Calculations with PBE+U in VASP 6.6.1 give the volume per atom and maximum atomic spin moment of the 11 crystals that contain oxygen shown in the table.

| crystal | volume per atom (Å³) | max. spin moment of an atom (μB) |
|---|---|---|
| Rb4KFe3O6 (I-42d) | 20.48 | 4.11 |
| Ba3VCuO6 (C2/c) | 15.81 | 1.00 |
| K2MnCo2O4 (Cc) | 15.36 | 4.52 |
| BaEuZr2O6 (P4/mmm) | 14.82 | 6.74 |
| La3ZrMn5O14 (P321) | 14.17 | 4.25 |
| TlNiOF3 (P2_1) | 13.62 | 1.80 |
| CaCr3O7 (Pmmn) | 13.13 | 2.30 |
| Ti7Cr2Tl2O19 (C2/m) | 12.57 | 2.86 |
| Eu2ZnB6O12 (R-3) | 11.21 | 6.74 |
| Li3LuV4O12 (P1) | 10.00 | 0.99 |
| YCo3Ni4O12 (Im-3) | 9.72 | 2.02 |

The maximum atomic spin moment hardly separates Ba3VCuO6 (1.00 μB) from Li3LuV4O12 (0.99 μB). The volume per atom does: 15.81 Å³ against 10.00 Å³. Within this set, the volume per atom does not follow the maximum atomic spin moment in any clear way. Calculations of this kind do not show whether all of these crystals can be made. Some of them exist only on paper.